In the table I have put together the effective electron mass and band gap of 10 crystals that contain silicon. I calculated every value myself in SIESTA at the vdW-DF-cx level. The crystal structures used here had already been relaxed with PBEsol.

```
crystal,structure,electron mass (mₑ),band gap (eV)
HfSi2Ge2Sn3O16,Pmm2,0.3,1.6
LaAlSi2O7,C2,0.5,4.7
Mg2SiSnN4,I-4,0.3,2.3
SiGe4SnN8,Pm,0.3,1.9
Si3Pb3N8,R3,0.1,0.3
LaLuSi2O7,C2,0.5,4.7
SiGeO4,C2/m,0.4,2.8
SnSiO4,P2,0.5,2.1
Hf3Si3N8,R3,1.1,2.7
SiO2,P4_12_12,0.6,5.7
```

- At the top of the range for effective electron mass is Hf3Si3N8 with 1.1 mₑ, and at the bottom is Si3Pb3N8 with 0.1 mₑ.
- As far as I can see, the band gap tends to be larger where the effective electron mass is larger, with some exceptions.
- An example that breaks the pattern is Hf3Si3N8 compared with LaAlSi2O7. Its effective electron mass (1.1 mₑ) is larger than that of LaAlSi2O7 (0.5 mₑ), and still its band gap (2.7 eV) is smaller than the 4.7 eV of LaAlSi2O7.